## Point defects in crystals that contain aluminium compared by change in volume per atom and distance to the site's neighbours

In this section we look at 11 point defects in crystals that contain aluminium, whose change in volume per atom and distance to the site's neighbours were calculated with PBEsol in VASP 6.6.1 and are given in the table below.

| crystal | crystal structure | defect | change in volume (%) | mean distance to neighbours (Å) |
|---|---|---|---|---|
| Li2AlAuAs2 | R3m | 12.5% Cd | 3.499 | 2.990 |
| Cr2AlC | P6_3/mmc | 12.5% In | 1.627 | 2.768 |
| AlIn2SbP2 | P3m1 | Sn-doped, cell of 36 atoms | 0.717 | 2.603 |
| AlCo | P2_13 | 25% Si | −2.758 | 2.580 |
| CrAl2FeCo4 | R-3m | 12.5% Cd | 1.443 | 2.541 |
| LiAl2Pd | Heusler | 25% Ni | −2.606 | 2.530 |
| ScAlGaN3 | I4mm | 6.67% S, −2% biaxial strain in the (001) plane | 5.587 | 2.354 |
| Al5InP6 | P3m1 | 4.17% C | −2.364 | 2.018 |
| GaAlN2 | P3m1 | 6.25% O | 1.114 | 1.969 |
| AlInB4N6 | Cm | Zn-doped, cell of 36 atoms | 3.739 | 1.945 |
| AlIn3N4 | P3m1 | Ge-doped, cell of 32 atoms | −1.464 | 1.911 |

The distance to the site's neighbours is largest for Li2AlAuAs2 with 12.5% Cd, where it reaches 2.990 Å, and smallest for Ge-doped AlIn3N4, where it comes to 1.911 Å. For these crystals, knowing the change in volume per atom tells us little about the distance to the site's neighbours, since the two are not clearly related here. The 4 crystals that contain nitrogen have a mean distance to the site's neighbours of 2.045 Å, while the remaining ones average 2.576 Å.